This table contains calculated values of the defect formation energy, density of states near the Fermi level and maximum shift of a host atom for 10 point defects in crystals that contain scandium. The calculations were made with PBEsol in Quantum ESPRESSO.

| crystal | crystal structure | defect | defect formation energy (eV) | DOS within 0.4 eV of the Fermi level (states/eV per atom) | max. shift of a host atom (Å) |
|---|---|---|---|---|---|
| Sc3ZrN4 | Pm-3m | Sc vacancy, cell of 31 atoms | 6.342 | 0.088 | 0.128 |
| ScAs | rock salt | Cu interstitial, cell of 33 atoms | 0.782 | 0.182 | 0.212 |
| ScAuGe | P6_3mc | Sc vacancy, cell of 35 atoms | 2.643 | 0.256 | 0.150 |
| ScNbInC | P-6m2 | In vacancy (next to 6 In and 6 Sc), cell of 31 atoms | 1.731 | 0.403 | 0.035 |
| MgSc | R-3m | Mg interstitial, cell of 33 atoms | 1.698 | 1.010 | 0.687 |
| YSc5N6 | P-3m1 | N vacancy (site 2 of 3), cell of 35 atoms | 3.280 | 0.140 | 0.115 |
| ScIr2 | cubic Laves | Ir vacancy, cell of 23 atoms | 2.099 | 0.791 | 0.033 |
| ScP | rock salt | P vacancy, cell of 31 atoms | 2.903 | 0.252 | 0.068 |
| LiSc2Co | Heusler | Li-on-Sc antisite, cell of 32 atoms | 1.133 | 0.683 | 0.119 |
| ScRuP | P-62m | Sc vacancy, cell of 26 atoms | 3.921 | 0.361 | 0.270 |

No clear relation between the maximum shift of a host atom and the defect formation energy is seen in this table. The energies listed are for neutral defects. Atoms are taken as exchanged with the pure elements.